Point defects in crystals that contain iodine: defect formation energy, maximum shift of a host atom and outward shift of the neighbours

This table contains calculated defect formation energy, maximum shift of a host atom and outward shift of the neighbours for 7 point defects in crystals that contain iodine. Method: SevenNet-0+D3(BJ). Program: SevenNet 0.13.0.

```
crystal,crystal structure,defect,defect formation energy (eV),max. shift of a host atom (Å),mean outward shift of neighbours (Å)
Sb2SeSI2,Pmn2_1,"I vacancy (site 1 of 2), cell of 23 atoms",1.508,0.1,0.045
PbI2,P6_3mc,"I vacancy (site 3 of 4), cell of 35 atoms",0.344,0.1,0.007
Cs3I2Br,Cmmm,"I vacancy, cell of 23 atoms",2.023,0.2,0.015
SbI3,P-31m,"I vacancy, cell of 23 atoms",1.424,0.2,0.211
Na6ICl5,Cmmm,"Na vacancy (site 1 of 4), cell of 23 atoms",3.119,0.5,-0.024
SbSI,Pnma,"S vacancy, cell of 23 atoms",1.474,0.6,-0.169
Sb4Se3SI4,Pm,"Sb vacancy (site 2 of 4), cell of 23 atoms",1.641,1.9,-0.415
```

The largest outward shift of the neighbours in the table belongs to the I vacancy in SbI3 (0.211 Å), the smallest outward shift of the neighbours to the Sb vacancy in Sb4Se3SI4 (-0.415 Å). Where the outward shift of the neighbours is larger, the maximum shift of a host atom is mostly smaller. The tendency does not hold in every case. Compare the I vacancy in SbI3 and the I vacancy in PbI2: the former has the larger outward shift of the neighbours (0.211 Å against 0.007 Å), but its maximum shift of a host atom is larger (0.2 Å against 0.1 Å). For the 3 entries that contain sulfur, the mean outward shift of the neighbours is -0.180 Å, compared with 0.052 Å for all other entries. The defects considered carry no charge. Atoms added or removed are exchanged with the pure elements.